# Point defects in crystals that contain gallium: maximum shift of a host atom and outward shift of the neighbours

Calculated values of maximum shift of a host atom and outward shift of the neighbours follow for 9 point defects in crystals that contain gallium. Method: PBE. Program: GPAW 26.7.0.

```
crystal     crystal structure                                                             defect  max. shift of a host atom (Å)  mean outward shift of neighbours (Å)
YGa2                   P6/mmm                                 Ga-on-Y antisite, cell of 24 atoms                          0.158                                  0.07
LiGaSe2                   R3m                                Ga-on-Li antisite, cell of 28 atoms                          0.207                                 -0.01
GaCuSe2                 I-42d                                       Ga vacancy, cell of 31 atoms                          0.164                                 -0.12
GaAs                 wurtzite                                Ga-on-As antisite, cell of 36 atoms                          0.060                                 -0.01
AlGa2Sb3                 P3m1        Al-on-Sb antisite (next to 3 Al and 1 Ga), cell of 24 atoms                          0.146                                 -0.07
GaInBiAs                  R3m                                       Ga vacancy, cell of 27 atoms                          0.421                                 -0.40
AlGa3InAs5                 Cm  Ga-on-As antisite (next to 1 Al, 2 Ga and 1 In), cell of 30 atoms                          0.085                                 -0.01
Ga2SbAs                  P3m1               Ga vacancy (next to 1 As and 3 Sb), cell of 35 atoms                          0.392                                 -0.36
GaS                         –                                Ga vacancy, sheet, cell of 35 atoms                          0.797                                  0.12
```

The outward shift of the neighbours of the Ga vacancy in GaS is the largest in the set (0.12 Å). The outward shift of the neighbours of the Ga vacancy in GaInBiAs is the smallest (-0.40 Å). The outward shift of the neighbours does not follow the maximum shift of a host atom in any clear way in this set. For crystals that contain arsenic (4 of them), the average outward shift of the neighbours is -0.20 Å. For the others it is 0.00 Å.